### Calculated values of density and density of states near the Fermi level for crystals of space group P6_3/mmc

We report the density and density of states near the Fermi level of 12 crystals of space group P6_3/mmc. Each value was calculated with PBEsol, as implemented in Quantum ESPRESSO.

```
crystal  density (g/cm³)  DOS within 0.2 eV of the Fermi level (states/eV per atom)
Ru2Si                9.8                                                       1.31
La3Al                6.3                                                       1.14
WP                  10.2                                                       0.93
Zr3Hf                8.4                                                       0.93
NiPtGe              13.3                                                       0.60
Nb2GaC               7.9                                                       0.42
K2InAs               3.5                                                       0.41
ZrZn3                7.7                                                       0.41
InAg2                9.9                                                       0.23
MgGaAu2             11.4                                                       0.22
AgSiB                5.9                                                       0.15
AgBC                 7.2                                                       0.15
```

The density is highest for NiPtGe (13.3 g/cm³) and lowest for K2InAs (3.5 g/cm³). No systematic trend connects the density of states near the Fermi level with the density in the table.